Results for crystals that contain nitrogen: formation energy, density and volume per atom

The table lists the formation energy, density and volume per atom of 8 crystals that contain nitrogen, calculated with rVV10 in the unnamed code. The column of mean atomic mass is derived from the formula rather than calculated.

| crystal | structure | mean atomic mass (u) | formation energy (eV/atom) | density (g/cm³) | volume per atom (Å³) |
|---|---|---|---|---|---|
| H5C4SNO4 | P-1 | 10.88 | -0.53 | 1.820 | 9.923 |
| Al3BSb2N2 | Pm | 45.41 | -0.30 | 4.325 | 17.434 |
| H3C4S2NO | P-1 | 13.20 | -0.22 | 1.803 | 12.155 |
| W2N3 | P6_3/mmc | 81.94 | -0.14 | 11.807 | 11.524 |
| H3Se2C4NO | P-1 | 21.73 | -0.10 | 2.774 | 13.005 |
| Fe2P2Br3N3 | Cm | 45.54 | -0.08 | 3.695 | 20.467 |
| Te2H3C4NO | P-1 | 30.57 | -0.01 | 3.477 | 14.601 |
| Fe2As2Br3N3 | P1 | 54.33 | 0.02 | 4.070 | 22.165 |

The formation energy ranges from -0.53 eV/atom for H5C4SNO4 to 0.02 eV/atom for Fe2As2Br3N3. As a tendency, crystals whose volume per atom is larger also have a higher formation energy. The tendency does not hold for Al3BSb2N2 and W2N3: the volume per atom of Al3BSb2N2 is larger (17.434 Å³ against 11.524 Å³), but its formation energy, -0.30 eV/atom, is lower than that of W2N3, -0.14 eV/atom.